### Calculated formation energy, net spin moment per atom and volume per atom of crystals of three elements

The following values of formation energy, net spin moment per atom and volume per atom for 10 crystals of three elements are calculated, not measured. The calculations used PBE+U as implemented in VASP 6.6.1.

```
crystal              formation energy (eV/atom)  net moment per atom (μB)  volume per atom (Å³)
Gd2Ru2O7 (I4_1/amd)                      −2.583                     0.000                 12.44
Eu2RuSi3 (P6/mmm)                        −0.407                     2.316                 22.21
Gd3Al2P4 (C2/c)                          −0.961                     2.480                 21.42
Ta2CrO6 (P4_2/mnm)                       −3.046                     0.000                 12.09
V4Tl2O9 (C2/m)                           −2.189                     0.267                 14.25
EuCo3Sn2 (P6/mmm)                        −0.055                     0.952                 18.24
CoNi2F6 (P4_2/mnm)                       −2.358                     0.000                 11.67
NbCoO4 (C2/m)                            −2.279                     0.000                 12.20
MnIO4 (Pnma)                             −1.268                     0.667                 13.88
Gd6Mg7Cu16 (Fm-3m)                       −0.146                     1.574                 18.07
```

Crystals with a larger net spin moment per atom generally have a larger volume per atom as well, though not without exception. Compare Gd3Al2P4 and Eu2RuSi3: the net spin moment per atom is larger for Gd3Al2P4 (2.480 μB as opposed to 2.316 μB), yet the volume per atom of Gd3Al2P4 is smaller, at 21.42 Å³ against 22.21 Å³. Among the 5 crystals that contain oxygen, the net spin moment per atom averages 0.187 μB. Among the remaining crystals it averages 1.464 μB.